Point defects in crystals that contain caesium: change in volume per atom and maximum gap near the Fermi level

The values in this table are calculated change in volume per atom and maximum gap near the Fermi level for 13 point defects in crystals that contain caesium, obtained with r2SCAN as implemented in the unnamed plane-wave code.

| crystal | crystal structure | defect | change in volume (%) | max. gap near the Fermi level (eV) |
|---|---|---|---|---|
| CsIO3 | R3m | P-doped, cell of 45 atoms | 4.018 | 1.3 |
| Cs2CuAuO2 | C2/m | Pb-doped, cell of 36 atoms | 2.032 | 0.6 |
| Cs2O | Pnnm | Cl-doped, cell of 24 atoms | 13.459 | 0.5 |
| CsAg3S2 | C2/m | As-doped, cell of 36 atoms | 0.455 | 0.7 |
| Cs2LiYCl6 | Fm-3m | Tl-doped, cell of 40 atoms | -0.824 | 5.5 |
| Cs2PtI6 | Fm-3m | Ga-doped, cell of 36 atoms | -0.536 | 0.6 |
| CsCrS2 | R-3m | P-doped, cell of 28 atoms | 0.383 | 0.8 |
| CsCaH3 | R-3m | Lu-doped, −1% biaxial strain in the (111) plane, cell of 35 atoms | -0.784 | 3.3 |
| Cs3K2AgSb2 | R-3m | Au-doped, cell of 32 atoms | -0.314 | 1.5 |
| Cs3Sb2Br9 | P-3m1 | Sn-doped, cell of 28 atoms | -0.922 | 1.4 |
| CsAgC2 | P4_2/mmc | As-doped, cell of 32 atoms | 0.085 | 1.8 |
| CsAuO | I4/mmm | 8.33% F | 1.014 | 0.8 |
| Cs2TeCl6 | Fm-3m | In-doped, cell of 36 atoms | -1.374 | 2.9 |

- At 5.5 eV, the maximum gap near the Fermi level of Tl-doped Cs2LiYCl6 is the largest in the table. The smallest is that of Cl-doped Cs2O, at 0.5 eV.
- The change in volume per atom and the maximum gap near the Fermi level tend to move in opposite directions: a larger change in volume per atom usually goes with a smaller maximum gap near the Fermi level.
- P-doped CsIO3 departs from this pattern relative to Ga-doped Cs2PtI6. Its change in volume per atom is larger, 4.018 % against -0.536 %, while its maximum gap near the Fermi level is larger, 1.3 eV against 0.6 eV.
- Splitting the table gives a mean maximum gap near the Fermi level of 0.8 eV for the 4 crystals that contain oxygen and 2.1 eV for all others.